This table contains maximum atomic spin moment and change in volume per atom of 7 point defects in crystals that contain indium. The values come from r2SCAN calculations run in VASP 6.6.1.

```
crystal      crystal structure                      defect  max. spin moment of an atom (μB)  change in volume (%)
Al3Ga2In3N8                 Pm                     6.25% C                              0.33                   1.1
AlGaIn2N4                  I-4                    12.5% Cd                              0.16                   0.4
Y3Al2InN6                 P31m                     16.7% O                              0.14                  -0.4
InSb               zinc blende  Ti-doped, cell of 32 atoms                              0.96                  -0.8
InN                   wurtzite                    12.5% Mn                              3.75                  -3.0
Cs2InAgF6                Fm-3m                     8.33% O                              0.41                  -3.0
InAs               zinc blende                      25% Mn                              4.04                  -4.6
```

The data show a tendency for maximum atomic spin moment to decrease as change in volume per atom increases: entries with a larger change in volume per atom mostly have a smaller maximum atomic spin moment. Al3Ga2In3N8 with 6.25% C and Y3Al2InN6 with 16.7% O do not follow this tendency. Al3Ga2In3N8 with 6.25% C has the larger change in volume per atom (1.1 % against -0.4 %), but its maximum atomic spin moment is larger (0.33 μB against 0.14 μB). Averaged over the 3 entries that contain aluminium, the change in volume per atom is 0.4 %, compared with -2.9 % for the rest.